Recorded below are the band gap and effective hole mass of 15 crystals of three elements. Every value was calculated with r2SCAN using VASP.

| crystal | band gap (eV) | hole mass (mₑ) |
|---|---|---|
| Zn4Te3Se (I-42m) | 1.703 | 0.239 |
| Zn6Te5O (P31m) | 0.440 | 0.250 |
| KGeSb (P6_3mc) | 0.496 | 0.291 |
| TiSnCl6 (Fm-3m) | 1.723 | 0.333 |
| Al3InP4 (P-4m2) | 1.868 | 0.342 |
| SiPbO3 (Amm2) | 1.814 | 0.393 |
| CdZnS2 (R3m) | 1.815 | 0.406 |
| Ca3AsCl3 (Pm-3m) | 2.185 | 0.445 |
| SrCa2Sb2 (P-3m1) | 1.543 | 0.499 |
| GdInO3 (P-3m1) | 1.852 | 0.813 |
| RbLiS (P4/nmm) | 3.470 | 1.150 |
| KNaBr2 (P-3m1) | 4.897 | 1.200 |
| Hf3GeO8 (P-4m2) | 1.698 | 1.421 |
| ZrTiO4 (Pmmm) | 2.280 | 2.214 |
| Al2SiO5 (Pnma) | 5.964 | 2.481 |

No crystal in the table exceeds Al2SiO5 in band gap (5.964 eV), and none falls below Zn6Te5O (0.440 eV). Sorting the table by effective hole mass shows the band gap increasing for the most part. An exception is Hf3GeO8: its effective hole mass is larger than that of Al3InP4 (1.421 mₑ against 0.342 mₑ), yet its band gap is smaller (1.698 eV against 1.868 eV). The same holds for SrCa2Sb2 relative to TiSnCl6. Its effective hole mass is larger (0.499 mₑ against 0.333 mₑ), while its band gap is smaller (1.543 eV against 1.723 eV).